### Calculated mean nearest-neighbour distance and work function of films with (100) faces

The following table gives mean nearest-neighbour distance and work function for 13 films with (100) faces. These are calculated values, obtained with VASP at the LDA level.

```
crystal,crystal structure,film,mean nearest-neighbour distance (Å),work function (eV)
LaAuSb2(100),P4/nmm,8.8 Å,2.866,3.94
Zr4ZnPt(100),C2/m,21.4 Å,2.803,4.25
TaNbSb2(100),Imm2,3.7 Å,2.719,4.98
Zn3Al8Tl4Pt3(100),–,"9 Å, Tl at the surface",2.554,4.31
ZnAl4Pt(100),I422,6.1 Å,2.506,4.51
TaNbAsP(100),Imm2,6.7 Å,2.462,4.88
TiSi(100),Pnma,9.6 Å,2.426,3.25
FeCoNi(100),C2/m,17.8 Å,2.390,5.40
CoNi2Si6(100),Immm,3.8 Å,2.272,4.91
Pd4S(100),P-42_1c,7.6 Å,2.265,5.18
Cr3Fe2(100),C2/m,11.4 Å,2.257,4.64
WMoN2(100),Pnnm,4.9 Å,2.067,5.00
SiPbO4(100),Pmn2_1,9.0 Å,1.814,7.08
```

The data suggest that the mean nearest-neighbour distance is generally smaller for crystals with a larger work function. Compare TaNbSb2(100) with TiSi(100): work function 4.98 eV against 3.25 eV, mean nearest-neighbour distance 2.719 Å against 2.426 Å. Here the larger work function comes with a larger mean nearest-neighbour distance, contrary to the tendency. Of the crystals listed, SiPbO4(100) has the largest work function (7.08 eV) and TiSi(100) the smallest (3.25 eV).